# Calculated density, band gap, formation energy and mean nearest-neighbour distance of crystals that contain tin

The table lists the density, band gap, formation energy and mean nearest-neighbour distance of 14 crystals that contain tin. All values were calculated with GAM in VASP 6.6.1.

```
crystal	density (g/cm³)	band gap (eV)	formation energy (eV/atom)	mean nearest-neighbour distance (Å)
InPd6Sn (Fm-3m)	10.68	0.0	-0.5741	2.88
Zr6NiSn2 (P-62m)	7.19	0.0	-0.4332	2.86
SiSn3 (I-42d)	6.25	0.0	0.3506	2.81
NiPt2Sn (P4/mmm)	15.10	0.0	-0.4811	2.80
TiPtSn (half-Heusler)	9.73	0.5	-0.3782	2.72
Sc2FeGe2Sn4 (I4/mmm)	6.54	0.0	0.0362	2.69
InCo4Sn2Sb (I4/mmm)	8.48	0.0	0.6494	2.54
BaSrSnO4 (Cmc2_1)	5.87	2.5	-2.0949	2.22
SnPbO3 (I4/mcm)	8.70	1.5	-1.2479	2.22
BaSnPbO4 (Cmc2_1)	7.29	2.7	-1.6333	2.20
SrSnO3 (I4/mcm)	6.07	1.5	-1.9781	2.20
BaCaSnO4 (Cmc2_1)	5.38	2.4	-2.0667	2.20
CaSnO3 (I4/mcm)	5.23	2.1	-1.9480	2.15
ZnSnO3 (I4/mcm)	6.20	0.5	-1.0799	2.09
```

The mean nearest-neighbour distance ranges from 2.09 Å for ZnSnO3 to 2.88 Å for InPd6Sn. Crystals with a larger band gap mostly have a smaller mean nearest-neighbour distance. Check BaSrSnO4 and ZnSnO3 for yourself. BaSrSnO4 has the larger band gap (2.5 eV, against 0.5 eV for ZnSnO3), yet its mean nearest-neighbour distance (2.22 Å) is larger than that of ZnSnO3 (2.09 Å).